# Transverse speed of sound and elastic constant C12 of crystals that contain tin

This table gives calculated transverse speed of sound and elastic constant C12 for 20 crystals that contain tin. The method is PET-MAD-S 1.6, and the calculations were done in UPET.

| crystal | transverse speed of sound (km/s) | C12 (GPa) |
|---|---|---|
| SnAs (rock salt) | 2.32 | 33.7 |
| Ge5SnN8 (I-4) | 3.98 | 152.7 |
| SiSn (P-3m1) | 2.39 | 35.3 |
| ScAuSn (half-Heusler) | 2.22 | 72.8 |
| SnC (zinc blende) | 3.55 | 99.5 |
| SnPb6Se7 (R-3m) | 1.70 | 26.9 |
| SiSn7 (P-43m) | 1.94 | 33.4 |
| SnF2 (fluorite) | 2.02 | 65.4 |
| Si3Ge4Sn2C (R3m) | 2.56 | 56.4 |
| InCuSn2P4 (I-4) | 2.62 | 54.5 |
| GeSn (wurtzite) | 2.24 | 37.7 |
| CsSnF3 (cubic perovskite) | 2.00 | 25.8 |
| RuSn2 (I4/mcm) | 2.33 | 68.9 |
| SnSe2 (Fd-3m) | 1.99 | 29.4 |
| Si6SnC7 (R3m) | 6.24 | 104.4 |
| Al3Pd4Sn (R3) | 2.55 | 96.9 |
| K4SnS4 (P-43m) | 2.14 | 9.8 |
| SnPbTeS (P4/mmm) | 1.84 | 51.6 |
| Mg2GeSnAs4 (I-4) | 2.43 | 42.5 |
| KAgSnF6 (F-43m) | 1.57 | 28.4 |

Si6SnC7 has the highest transverse speed of sound in the table, 6.24 km/s. The lowest transverse speed of sound belongs to KAgSnF6, at 1.57 km/s. As a rule here, the transverse speed of sound is higher in crystals whose elastic constant C12 is higher. Compare SnF2 with SiSn. With 65.4 GPa against 35.3 GPa, SnF2 has the higher elastic constant C12. Its transverse speed of sound, however, is lower, at 2.02 km/s against 2.39 km/s. ScAuSn and Mg2GeSnAs4 also go against the tendency. ScAuSn has the higher elastic constant C12 (72.8 GPa against 42.5 GPa), yet its transverse speed of sound is lower than that of Mg2GeSnAs4: 2.22 km/s against 2.43 km/s. The 3 crystals that contain carbon have a mean transverse speed of sound of 4.12 km/s. For the others, the mean is 2.25 km/s.